Calculations with PBE+D3(BJ) in Quantum ESPRESSO supplied the maximum gap near the Fermi level and outward shift of the neighbours of the 9 point defects in crystals that contain indium shown in the table.

```json
[
  {"crystal": "GaInS2", "crystal structure": "R3m", "defect": "In vacancy, cell of 27 atoms", "max. gap near the Fermi level (eV)": 0.96, "mean outward shift of neighbours (Å)": -0.46},
  {"crystal": "In2SeS", "crystal structure": "R3m", "defect": "In vacancy (next to 1 In and 3 Se), cell of 27 atoms", "max. gap near the Fermi level (eV)": 0.89, "mean outward shift of neighbours (Å)": -0.80},
  {"crystal": "Ga3InSe3S", "crystal structure": "P3m1", "defect": "Ga vacancy (site 3 of 3), cell of 31 atoms", "max. gap near the Fermi level (eV)": 0.55, "mean outward shift of neighbours (Å)": -0.45},
  {"crystal": "GaIn3Se3S", "crystal structure": "P3m1", "defect": "Se vacancy (site 1 of 3), cell of 31 atoms", "max. gap near the Fermi level (eV)": 0.47, "mean outward shift of neighbours (Å)": -0.28},
  {"crystal": "GaIn3Se4", "crystal structure": "P3m1", "defect": "In vacancy (site 2 of 3), cell of 31 atoms", "max. gap near the Fermi level (eV)": 0.45, "mean outward shift of neighbours (Å)": -0.41},
  {"crystal": "Ga2In2Se3S", "crystal structure": "R3m", "defect": "Ga-on-In antisite (site 1 of 2), cell of 32 atoms", "max. gap near the Fermi level (eV)": 0.43, "mean outward shift of neighbours (Å)": -0.14},
  {"crystal": "In4Se3S", "crystal structure": "P3m1", "defect": "S vacancy, cell of 31 atoms", "max. gap near the Fermi level (eV)": 0.41, "mean outward shift of neighbours (Å)": -0.26},
  {"crystal": "InSe", "crystal structure": "P6_3/mmc", "defect": "Se vacancy, +1.5% biaxial strain in the (0001) plane, cell of 31 atoms", "max. gap near the Fermi level (eV)": 0.32, "mean outward shift of neighbours (Å)": -0.26},
  {"crystal": "Ga3InTeSe3", "crystal structure": "P3m1", "defect": "Se vacancy (site 2 of 3), −2.4% biaxial strain in the (0001) plane, cell of 31 atoms", "max. gap near the Fermi level (eV)": 0.27, "mean outward shift of neighbours (Å)": -0.28}
]
```

The maximum gap near the Fermi level is largest for the In vacancy in GaInS2, with 0.96 eV, and smallest for the Se vacancy in Ga3InTeSe3, with 0.27 eV. In most pairs of crystals, the one whose maximum gap near the Fermi level is larger has the smaller outward shift of the neighbours. Take the Ga-on-In antisite in Ga2In2Se3S and the Se vacancy in Ga3InTeSe3. The maximum gap near the Fermi level of the Ga-on-In antisite in Ga2In2Se3S is larger, 0.43 eV against 0.27 eV, but its outward shift of the neighbours, −0.14 Å, is larger than that of the Se vacancy in Ga3InTeSe3, −0.28 Å. A mean maximum gap near the Fermi level of 0.62 eV applies to the 6 crystals that contain sulfur, while the rest average 0.35 eV.